The table covers 10 films with (110) faces. Their density of states near the Fermi level and work function were not measured but calculated, using r2SCAN+SOC as implemented in the unnamed code. The crystal structures had been relaxed with PBEsol before these calculations.

| crystal | crystal structure | film | DOS within 0.2 eV of the Fermi level (states/eV per atom) | work function (eV) |
|---|---|---|---|---|
| Mo6C5(110) | C2/m | 4.4 Å | 0.711 | 3.9 |
| Ti2CuAg(110) | P4mm | 6.7 Å | 1.021 | 4.3 |
| ZnPdRuPb(110) | P4mm | 6.8 Å | 0.648 | 4.4 |
| Au(110) | fcc | 7.2 Å | 0.320 | 5.0 |
| WSi2(110) | I4/mmm | 15.9 Å | 0.332 | 4.2 |
| Al2RhOs(110) | Heusler | 4.2 Å | 0.910 | 4.8 |
| LaAg2(110) | Imma | 6.0 Å | 0.902 | 3.3 |
| NbVN2(110) | Cmc2_1 | 3.9 Å | 0.805 | 2.9 |
| TaWMo2(110) | Heusler | 4.5 Å | 0.830 | 4.5 |
| Al4CuW(110) | Cmme | 4.5 Å | 0.533 | 4.4 |

Across these crystals, the work function and the density of states near the Fermi level varied without any clear relation to each other. Au(110) came out with the largest work function (5.0 eV), while NbVN2(110) had the smallest (2.9 eV).